Distance to the site's neighbours, substitution energy and density of states near the Fermi level for lead-doped crystals

Unnamed-code calculations with r2SCAN give the distance to the site's neighbours, substitution energy and density of states near the Fermi level listed here for 13 lead-doped crystals.

| crystal | crystal structure | defect | mean distance to neighbours (Å) | substitution energy (eV) | DOS within 0.4 eV of the Fermi level (states/eV per atom) |
|---|---|---|---|---|---|
| Hf2Ta2NbC5 | R3m | Pb-doped, cell of 30 atoms | 2.39 | 7.76 | 0.252 |
| Hf3Ti3C2N4 | Cm | Pb-doped, cell of 36 atoms | 2.44 | 7.64 | 0.265 |
| Al2GaCo3 | P4/mmm | Pb-doped, cell of 24 atoms | 2.58 | 2.89 | 0.426 |
| Al3Rh2Ru | P4/mmm | Pb-doped, cell of 24 atoms | 2.67 | 3.62 | 0.257 |
| Pt2WMo | Pmm2 | Pb-doped, cell of 32 atoms | 2.86 | 2.43 | 0.585 |
| MnGaGe | P4/nmm | Pb-doped, cell of 24 atoms | 2.89 | 1.26 | 0.444 |
| PtSn2 | fluorite | Pb-doped, cell of 24 atoms | 2.90 | 0.33 | 0.331 |
| Ti5Ga4 | P6_3/mcm | Pb-doped, cell of 36 atoms | 2.93 | 0.71 | 0.925 |
| PdSe2 | Pa-3 | Pb-doped, cell of 24 atoms | 2.98 | 0.49 | 0.533 |
| In4Te3 | R-3m | Pb-doped, cell of 28 atoms | 3.22 | -0.20 | 0.389 |
| La3Ga2In3Tl | P3 | Pb-doped, cell of 27 atoms | 3.29 | 0.00 | 0.531 |
| Th3In5 | Cmcm | Pb-doped, cell of 32 atoms | 3.30 | 0.24 | 0.493 |
| La2Sb | I4/mmm | Pb-doped, cell of 30 atoms | 3.43 | 1.23 | 1.087 |

The substitution energy is highest for Pb-doped Hf2Ta2NbC5, at 7.76 eV, and lowest for Pb-doped In4Te3, at -0.20 eV. A smaller distance to the site's neighbours is mostly found in crystals whose substitution energy is higher. Compare Pb-doped La2Sb and Pb-doped PtSn2: the substitution energy is higher for Pb-doped La2Sb (1.23 eV, against 0.33 eV), but the distance to the site's neighbours is larger (3.43 Å, against 2.90 Å). Defect energies are for neutral defects, with atoms exchanged with the pure elements.